Below are 8 crystals of space group Fm-3m that contain oxygen. For each one, the table gives Debye temperature, shear modulus and lattice parameter a. The values come from MACE-MPA-0 calculations in MACE 0.3.16.

| crystal | elastic Debye temperature (K) | shear modulus (GPa) | a (Å) |
|---|---|---|---|
| BaCaTi2O6 | 662.72 | 106.2 | 7.929 |
| NaLaTi2O6 | 661.66 | 102.6 | 7.808 |
| Ba2HfTiO6 | 506.82 | 96.8 | 8.235 |
| Ca6SiCO2 | 482.52 | 40.6 | 9.355 |
| Ba2NbFeO6 | 457.65 | 68.0 | 8.222 |
| Sr2ZrPbO6 | 436.66 | 65.9 | 8.471 |
| TaAlPb2O6 | 415.72 | 80.4 | 7.946 |
| PaBa2SmO6 | 366.09 | 57.8 | 8.974 |

Ca6SiCO2 has the largest lattice parameter a, at 9.355 Å. NaLaTi2O6 has the smallest, at 7.808 Å. Sort the crystals by shear modulus. The lattice parameter a then mostly falls along the list. So a higher shear modulus tends to go with a smaller lattice parameter a. Compare BaCaTi2O6 with NaLaTi2O6. BaCaTi2O6 has the higher shear modulus: 106.2 GPa against 102.6 GPa. Its lattice parameter a is larger, though: 7.929 Å against 7.808 Å. The mean lattice parameter a is 7.991 Å for the 3 crystals that contain titanium, and 8.594 Å for the others.